# The formation energy, mean nearest-neighbour distance and density of crystals that contain indium

Below are calculated values of the formation energy, mean nearest-neighbour distance and density for 10 crystals that contain indium. The method is MACE-MPA-0, and the program is MACE. The mean atomic mass is not a result of the calculations. It follows from the formula.

<table>
<tr><th>crystal</th><th>structure</th><th>formation energy (eV/atom)</th><th>mean nearest-neighbour distance (Å)</th><th>mean atomic mass (u)</th><th>density (g/cm³)</th></tr>
<tr><td>NbInPb2O6</td><td>Amm2</td><td>-1.903</td><td>2.0613</td><td>71.8</td><td>7.856</td></tr>
<tr><td>ScAl3In2N6</td><td>P31m</td><td>-0.912</td><td>1.9582</td><td>36.6</td><td>4.708</td></tr>
<tr><td>GaInSe2</td><td>I222</td><td>-0.446</td><td>2.7092</td><td>85.6</td><td>5.318</td></tr>
<tr><td>LiMg2In2Ir3</td><td>P-4m2</td><td>-0.306</td><td>2.7561</td><td>107.7</td><td>10.894</td></tr>
<tr><td>GaIn2As2P</td><td>I-4m2</td><td>-0.266</td><td>2.5537</td><td>80.0</td><td>4.976</td></tr>
<tr><td>Al2InFe3Co6</td><td>Immm</td><td>-0.195</td><td>2.4509</td><td>57.5</td><td>7.813</td></tr>
<tr><td>In2NiAu</td><td>P2/m</td><td>-0.152</td><td>2.6990</td><td>121.3</td><td>9.878</td></tr>
<tr><td>In4Ni3Pt</td><td>R3</td><td>-0.148</td><td>2.6559</td><td>103.8</td><td>10.302</td></tr>
<tr><td>In4Ag3Sn</td><td>P4mm</td><td>0.009</td><td>3.0830</td><td>112.7</td><td>8.124</td></tr>
<tr><td>Nb6InPb</td><td>Pm-3</td><td>0.038</td><td>2.7429</td><td>109.9</td><td>9.492</td></tr>
</table>

At the top of the range in formation energy stands Nb6InPb, with 0.038 eV/atom. At the bottom stands NbInPb2O6, with -1.903 eV/atom. Most crystals with a higher mean atomic mass also have a higher formation energy. The rule is not strict. The tendency fails for GaInSe2 and Al2InFe3Co6. Of the two, GaInSe2 has the higher mean atomic mass, with 85.6 u against 57.5 u. But the formation energy of GaInSe2 is lower: -0.446 eV/atom against -0.195 eV/atom. The same holds for In2NiAu and Nb6InPb. The mean atomic mass of In2NiAu is 121.3 u, and that of Nb6InPb is 109.9 u. So In2NiAu has the higher mean atomic mass. But the formation energy of In2NiAu is lower, with -0.152 eV/atom against 0.038 eV/atom.